### Density and volume per atom of crystals of four elements

Table of density and volume per atom, calculated with PBE in VASP 6.6.1, covering 10 crystals of four elements. The mean atomic mass is not a calculated result but follows from the formula.

```
crystal,structure,density (g/cm³),mean atomic mass (u),volume per atom (Å³)
AlPd2Ir2As,P4mm,12.1,116.5,15.96
Hf2TaNbV8,R3m,9.1,86.5,15.75
Pd2AsPBr2,P2_1,5.8,79.8,22.90
Al2NiCu2Ag,P4mm,7.1,57.9,13.51
SrNb2PbO6,I-42m,7.1,57.7,13.47
ZrHfNb2O8,P2/m,7.5,48.6,10.73
MnFeSO,Cm,4.6,39.7,14.28
SrCoCO2,P4/mmm,5.3,38.1,11.91
Ti2AlAgO6,P4/mmm,4.8,32.7,11.28
NaLiB2O4,C2,2.9,14.4,8.13
```

The largest volume per atom in the table is that of Pd2AsPBr2 (22.90 Å³), the smallest that of NaLiB2O4 (8.13 Å³). The mean atomic mass broadly follows the volume per atom: a larger volume per atom usually comes with a higher mean atomic mass. The trend fails for MnFeSO and SrNb2PbO6. Although the volume per atom of MnFeSO is larger (14.28 Å³, against 13.47 Å³), its mean atomic mass is lower, at 39.7 u against 57.7 u. The same happens with SrCoCO2 against ZrHfNb2O8. SrCoCO2 shows the larger volume per atom, 11.91 Å³ to 10.73 Å³, while its mean atomic mass of 38.1 u is lower than the 48.6 u of ZrHfNb2O8.